## Results for crystals that contain aluminium, volume per atom and density of states near the Fermi level

Calculated here with WC in GPAW: volume per atom and density of states near the Fermi level of 17 crystals that contain aluminium, one row per crystal.

```
crystal      structure  volume per atom (Å³)  DOS within 0.2 eV of the Fermi level (states/eV per atom)
AlP           P6_3/mmc                19.476                                                      0.166
Al2Cu            P-3m1                14.445                                                      0.227
AlBSbAs            R3m                20.538                                                      0.234
LiAl2Pt        Heusler                13.924                                                      0.240
LiAl2Ni        Heusler                12.536                                                      0.248
Al5W               R32                15.249                                                      0.259
Al2Cu           I4/mmm                14.356                                                      0.339
AlAs              Cmcm                18.206                                                      0.416
AlWC2             P3m1                12.524                                                      0.430
AlInAs2         P4/mmm                20.578                                                      0.503
BaAlGe           P-6m2                27.722                                                      0.551
YAl2       cubic Laves                19.865                                                      0.595
LaAlGa           P-6m2                23.976                                                      0.635
TiTaAl2         I4/mmm                16.042                                                      0.635
TiAlCoMo          Pmmm                13.676                                                      1.048
TiAlMo    half-Heusler                18.452                                                      1.436
V3Al             Pm-3n                13.552                                                      1.961
```

Across these crystals, volume per atom and density of states near the Fermi level do not follow each other in any evident way.